Crystals of two elements: density and mean nearest-neighbour distance

Take 15 crystals of two elements. Their density and mean nearest-neighbour distance, as listed below, were obtained from PET-OMat-S calculations in UPET. The mean atomic mass needs no calculation of this kind. You can read it off the formula.

| crystal | structure | density (g/cm³) | mean nearest-neighbour distance (Å) | mean atomic mass (u) |
|---|---|---|---|---|
| VPt4 | I4/m | 18.35 | 2.73 | 166.3 |
| LiMg | WC type | 1.23 | 3.08 | 15.6 |
| NaSi | C2/c | 1.76 | 2.69 | 25.5 |
| CeO | rock salt | 8.43 | 2.49 | 78.1 |
| MoC | P3m1 | 7.50 | 2.04 | 54.0 |
| MgH2 | Pa-3 | 1.55 | 1.97 | 8.8 |
| Co3Sn2 | R-3m | 8.89 | 2.58 | 82.8 |
| SrS3 | Aea2 | 2.96 | 2.32 | 46.0 |
| NbRh | P4/mmm | 10.15 | 2.81 | 97.9 |
| VGe2 | P6_222 | 7.31 | 2.60 | 65.4 |
| CdCu | CsCl type | 8.97 | 2.77 | 88.0 |
| SiC | WC type | 3.64 | 2.10 | 20.0 |
| Mn2Cu3 | C2/m | 7.91 | 2.56 | 60.1 |
| EuPt3 | Fm-3m | 16.24 | 2.90 | 184.3 |
| AlCu | P-1 | 5.38 | 2.46 | 45.3 |

The density and the mean atomic mass tend to move together. A higher density usually comes with a higher mean atomic mass. There can be exceptions. Compare VPt4 with EuPt3. The density is 18.35 g/cm³ for VPt4 and 16.24 g/cm³ for EuPt3. The mean atomic mass is 166.3 u for VPt4 and 184.3 u for EuPt3. So here the trend breaks, since the mean atomic mass of VPt4 is lower. Here EuPt3 loses to VPt4 in density. Its atoms are heavier, so that cannot be it. Its atoms take more room, at 18.8 Å³ each against 15.0 Å³. Since density is mean atomic mass over volume per atom, that settles it. VPt4 has the highest density here, 18.35 g/cm³. LiMg has the lowest, 1.23 g/cm³.